**Films that contain niobium, calculated density of states near the Fermi level and work function**

Below are the density of states near the Fermi level and work function of 14 films that contain niobium, as calculated using optB88-vdW in CP2K 2026.2. All structures were first relaxed at the PBE level.

\begin{tabular}{lrrrr}
\hline
crystal & crystal structure & film & DOS within 0.2 eV of the Fermi level (states/eV per atom) & work function (eV) \\
\hline
NbSiC2(11-20) & R3m & 8.0 Å & 0.30 & 4.33 \\
NbPS(001) & Immm & 12.0 Å & 0.31 & 5.38 \\
NbW2Si6(100) & C2/m & 16.0 Å & 0.43 & 4.48 \\
Ti3NbN4(100) & I4/mmm & 6.4 Å & 0.45 & 3.20 \\
TiNbO4(100) & Cmmm & 13.4 Å & 0.49 & 5.15 \\
Nb3CN2(010) & Immm & 8.8 Å & 0.50 & 3.59 \\
ZrNbN2(11-20) & P-6m2 & 9.2 Å & 0.56 & 4.07 \\
TaNbAl6(010) & C2/m & 7.7 Å & 0.60 & 4.63 \\
TaNbCN(11-20) & R3m & 4.7 Å & 0.63 & 4.50 \\
NbN(10-10) & NiAs type & 5.2 Å & 0.77 & 3.68 \\
Ti2NbCN2(10-10) & P-3m1 & 5.3 Å & 0.80 & 4.20 \\
Nb3Te4(0001) & P6\_3/m & 9.1 Å & 0.84 & 4.68 \\
TaNbAsP(010) & Imm2 & 5.1 Å & 0.96 & 4.71 \\
Ti5Nb(010) & Cm & 4.3 Å & 1.82 & 3.58 \\
\hline
\end{tabular}

In this table there is no clear relationship between density of states near the Fermi level and work function. Of the crystals listed, Ti5Nb(010) has the highest density of states near the Fermi level (1.82 states/eV per atom) and NbSiC2(11-20) the lowest (0.30 states/eV per atom).